Films with (001) faces compared by density of states near the Fermi level and work function

For 12 films with (001) faces we calculated the density of states near the Fermi level and work function with PBE, using GPAW. The results are collected in the table below.

\begin{tabular}{lrrrr}
\hline
crystal & crystal structure & film & DOS within 0.2 eV of the Fermi level (states/eV per atom) & work function (eV) \\
\hline
CaSi(001) & Cmcm & 3.9 Å & 1.23 & 2.84 \\
TiRuSi(001) & Pnma & 14.5 Å & 0.82 & 3.60 \\
Fe(001) & bcc & 11.3 Å & 1.20 & 3.91 \\
Cd3Ag2(001) & – & 11 Å, Ag at the surface & 0.29 & 3.95 \\
Al2Ni(001) & – & 12 Å, Al at the surface & 0.49 & 4.10 \\
Ga2Co(001) & P4/mmm & 22.8 Å & 0.54 & 4.17 \\
AuSn4(001) & Ccce & 10.0 Å & 0.46 & 4.29 \\
Ge(001) & Pm-3m & 8.1 Å & 0.62 & 4.39 \\
NiRh2(001) & – & 12 Å, Ni at the surface & 1.65 & 4.71 \\
Co3Ir2(001) & Immm & 19.4 Å & 1.38 & 4.86 \\
Au(001) & – & 12 Å, Au at the surface & 0.29 & 4.88 \\
MnP(001) & – & 9 Å, P at the surface & 0.61 & 4.94 \\
\hline
\end{tabular}

Although the work function of Fe(001) (3.91 eV) almost matches that of Cd3Ag2(001) (3.95 eV), the density of states near the Fermi level does not: 1.20 states/eV per atom against 0.29 states/eV per atom. In this table, work function and density of states near the Fermi level show no clear relation to each other.